This table lists 9 crystals that contain silver together with their elastic constant C11, Poisson's ratio, density and longitudinal speed of sound, each computed with SevenNet-0 as implemented in SevenNet 0.13.0.

| crystal | structure | C11 (GPa) | Poisson's ratio | density (g/cm³) | longitudinal speed of sound (km/s) |
|---|---|---|---|---|---|
| AgMo7 | Im-3m | 263.7 | 0.43 | 10.113 | 5.088 |
| Cu3AgPt | R3m | 234.5 | 0.37 | 11.561 | 4.100 |
| TiCo2Ag | P-6m2 | 179.8 | 0.38 | 8.113 | 4.797 |
| NaNb2AgO6 | R3 | 174.0 | 0.37 | 5.382 | 5.234 |
| ZnNiAg | P-62m | 122.5 | 0.43 | 8.868 | 3.946 |
| NaAgSn | P6_3/mmc | 87.9 | 0.36 | 6.176 | 3.419 |
| PrAl2Ag2 | P4/nmm | 84.5 | 0.41 | 6.505 | 3.734 |
| Ca3Ag3As2P | P-62m | 82.8 | 0.33 | 5.413 | 4.006 |
| CuAgHgSnTe4 | I-4 | 49.3 | 0.40 | 6.301 | 2.873 |

On the whole, the data show a positive tendency, with a higher longitudinal speed of sound mostly found alongside a higher elastic constant C11. Comparing Cu3AgPt with NaNb2AgO6 illustrates a departure from the trend. With an elastic constant C11 of 234.5 GPa against 174.0 GPa, Cu3AgPt might be expected to follow the pattern, yet its longitudinal speed of sound of 4.100 km/s is lower than the 5.234 km/s found for NaNb2AgO6. The elastic constant C11 is highest for AgMo7, at 263.7 GPa, and lowest for CuAgHgSnTe4, at 49.3 GPa.